We ran PET-OMat-S calculations in UPET for 10 crystals that contain cobalt and report their formation energy and density in the following table.

| crystal | structure | formation energy (eV/atom) | density (g/cm³) |
|---|---|---|---|
| Co4Ni2PtIrSi8 | Cm | −0.5556 | 7.883 |
| LiCoAs | P4/nmm | −0.5079 | 5.445 |
| CoP | NiAs type | −0.5057 | 6.241 |
| Co8Si7Ge | Pm | −0.4660 | 6.452 |
| Al4Co4NiRu | P4/mmm | −0.4315 | 7.010 |
| Co2Pd3Si10 | Immm | −0.3065 | 5.394 |
| ThCo2H2 | P6/mmm | −0.2371 | 10.322 |
| GdCo5 | P6/mmm | −0.0873 | 9.014 |
| Fe2CoNi8Pt | Amm2 | −0.0695 | 10.140 |
| Co3RhRu2 | P3m1 | 0.1555 | 10.615 |

The highest density belongs to Co3RhRu2, at 10.615 g/cm³. The lowest belongs to Co2Pd3Si10, at 5.394 g/cm³. The formation energy and the density broadly follow each other in this table: where one is higher, the other is mostly higher.

Against the tendency, the density of Co2Pd3Si10 is lower than that of Co4Ni2PtIrSi8 (5.394 g/cm³ against 7.883 g/cm³), even though Co2Pd3Si10 has the higher formation energy (−0.3065 eV/atom against −0.5556 eV/atom). Averaged over the 3 crystals that contain silicon, the density is 6.576 g/cm³. For the rest it is 8.398 g/cm³.

Whether all of these crystals can be made is not something these calculations answer. Some of them exist only on paper.